For 8 crystals of space group R-3 that contain molybdenum I computed the volumes per atom with r2SCAN in VASP, and the results are collected in the table below. The mean atomic mass does not depend on the calculations at all, as it is fixed by the formula.

```
crystal,mean atomic mass (u),volume per atom (Å³)
TlMo6Te8,120.1,26.281
TlMo6Se8,94.1,22.267
Li2MoGeSe6,65.6,20.627
Li2MoGeS6,37.5,17.802
W6Mo,171.3,15.933
Al10CuMo,35.8,15.211
Li6MoO6,18.0,9.696
Li2MoGeO6,27.8,9.473
```

Of all the entries, TlMo6Te8 shows the largest volume per atom (26.281 Å³) and Li2MoGeO6 the smallest (9.473 Å³). There is a general tendency for the mean atomic mass to be higher where the volume per atom is larger, with some exceptions. One pair that goes against the trend is TlMo6Se8 and W6Mo. The volume per atom is 22.267 Å³ for TlMo6Se8 and 15.933 Å³ for W6Mo, while the mean atomic mass is 94.1 u and 171.3 u, so the mean atomic mass of TlMo6Se8 is lower despite its larger volume per atom. In the sequence Li2MoGeO6 9.473 Å³, Li2MoGeS6 17.802 Å³, Li2MoGeSe6 20.627 Å³, each step down the group gives a larger value of the volume per atom. The mean volume per atom is 14.399 Å³ over the 4 crystals that contain lithium and 19.923 Å³ over the others. These results do not show whether each crystal can be made in practice, and some of them exist only on paper.